For 13 crystals of space group P-4m2 that contain arsenic, density and mean nearest-neighbour distance were calculated with PBE, using VASP 6.6.1. The table gives the results. No calculation went into the mean atomic mass. It is taken from the formula.

```
crystal     mean atomic mass (u)  density (g/cm³)  mean nearest-neighbour distance (Å)
Al4Sb3As                   68.52            3.994                                2.630
B4Sb3As                    60.43            5.811                                2.225
Cu2AsF                     55.25            5.784                                2.233
Ti2Co2SbAs                 68.38            7.149                                2.481
LiTlSnAs2                  95.97            5.308                                2.805
Li2Zn2AsP                  41.76            4.135                                2.522
TiAlAs2                    56.17            3.842                                2.502
Al3BAs4                    48.93            3.864                                2.366
LiAgSnAs2                  76.67            5.365                                2.673
In4Sb3As                  112.44            5.376                                2.811
Ga4Sb3As                   89.89            5.244                                2.630
Li2FeCoAs2                 46.42            5.320                                2.452
AlInAsP                    61.92            4.133                                2.496
```

Of all entries, In4Sb3As shows the largest mean nearest-neighbour distance (2.811 Å) and B4Sb3As the smallest (2.225 Å). Crystals with a larger mean nearest-neighbour distance mostly have a higher mean atomic mass as well. Against the trend, Li2Zn2AsP has a larger mean nearest-neighbour distance than B4Sb3As, 2.522 Å against 2.225 Å, and a mean atomic mass that is lower, 41.76 u against 60.43 u.